**Distance to the site's neighbours, substitution energy and change in volume per atom across a set of tantalum-doped crystals**

The table lists the distance to the site's neighbours, substitution energy and change in volume per atom of 9 tantalum-doped crystals, all calculated with PBE+D3(BJ) in VASP.

| crystal | crystal structure | defect | mean distance to neighbours (Å) | substitution energy (eV) | change in volume (%) |
|---|---|---|---|---|---|
| MoS2 | P6_3/mmc | Ta-doped, cell of 24 atoms | 2.429 | -0.5 | 0.5 |
| WMoS4 | P-6m2 | Ta-doped, cell of 24 atoms | 2.434 | -0.6 | 0.4 |
| WS2 | P6_3/mmc | Ta-doped, cell of 24 atoms | 2.434 | -0.6 | 0.4 |
| W3SeS5 | Cm | Ta-doped, cell of 27 atoms | 2.464 | -0.8 | 0.0 |
| WMoSe3S | P3m1 | Ta-doped, cell of 36 atoms | 2.508 | -0.8 | 0.4 |
| WMoSe2S2 | P-6m2 | Ta-doped, cell of 24 atoms | 2.553 | -0.4 | 0.7 |
| W2TeSe3 | P3m1 | Ta-doped, cell of 24 atoms | 2.573 | -0.9 | 0.5 |
| NbWSe3S | P3m1 | Ta-doped, cell of 24 atoms | 2.574 | -0.7 | 0.9 |
| Ti2Se3S | P3m1 | Ta-doped, cell of 24 atoms | 2.574 | 0.6 | 0.2 |

Of all entries, Ta-doped Ti2Se3S shows the highest substitution energy and Ta-doped W2TeSe3 the lowest, with 0.6 eV and -0.9 eV respectively. In this table, the distance to the site's neighbours and the substitution energy show no clear relation. Nearly equal in distance to the site's neighbours, at 2.573 Å and 2.574 Å, Ta-doped W2TeSe3 and Ta-doped Ti2Se3S still differ clearly in substitution energy, at -0.9 eV and 0.6 eV. All defects are taken as neutral, with energies referred to atoms exchanged with the pure elements.